# Sheets that contain hafnium: calculated band gap and effective hole mass

The following table gives the band gap and effective hole mass of 7 sheets that contain hafnium, as calculated with PBEsol in GPAW. Before these calculations, the structures were relaxed with PBE.

```
crystal    band gap (eV)  hole mass (mₑ)
HfO2               4.735           1.588
Hf2PtSeS5          1.058           0.307
Hf2SnSeS5          0.710           0.278
ZrHf2SeS5          0.927           0.227
ZrHfTiS6           0.707           0.213
Hf2TiSeS5          0.387           0.209
HfSe2              0.502           0.162
```

In most cases, a larger effective hole mass was accompanied by a larger band gap. An exception to this tendency was Hf2SnSeS5: its effective hole mass was larger than that of ZrHf2SeS5 (0.278 mₑ against 0.227 mₑ), yet its band gap was smaller (0.710 eV against 0.927 eV).